Calculated maximum atomic spin moment, work function and density of states near the Fermi level for a set of films with (0001) faces

This table gives calculated values of the maximum atomic spin moment, work function and density of states near the Fermi level for 8 films with (0001) faces. The calculations used r2SCAN and were carried out in VASP 6.6.1. The crystal structures used in these calculations had previously been relaxed with PBEsol.

| crystal | crystal structure | film | max. spin moment of an atom (μB) | work function (eV) | DOS within 0.2 eV of the Fermi level (states/eV per atom) |
|---|---|---|---|---|---|
| Tb(0001) | hcp | 5.6 Å | 6.113 | 3.748 | 2.081 |
| GaCo3(0001) | P6_3/mmc | 4.0 Å | 1.885 | 4.742 | 0.825 |
| CoNi2(0001) | CdI2 type | 18.0 Å | 1.910 | 4.761 | 0.976 |
| GaFe3(0001) | P6_3/mmc | 4.1 Å | 2.770 | 4.798 | 0.829 |
| TaCo3(0001) | R-3m | 10.3 Å | 1.331 | 4.855 | 0.469 |
| CoNiPt(0001) | – | 12 Å, Pt at the surface | 1.966 | 4.971 | 0.977 |
| Co(0001) | P6_3/mmc | 4.0 Å | 1.838 | 5.026 | 0.602 |
| Ni(0001) | hcp | 14.1 Å | 0.757 | 5.039 | 1.581 |

Of all the entries, Ni(0001) shows the largest work function (5.039 eV), while Tb(0001) shows the smallest work function (3.748 eV). In general, the work function tends to be smaller where the maximum atomic spin moment is larger. One deviation concerns GaFe3(0001) and GaCo3(0001). The maximum atomic spin moment is larger for GaFe3(0001), at 2.770 μB against 1.885 μB, but the work function of GaFe3(0001), 4.798 eV, is larger than that of GaCo3(0001), 4.742 eV.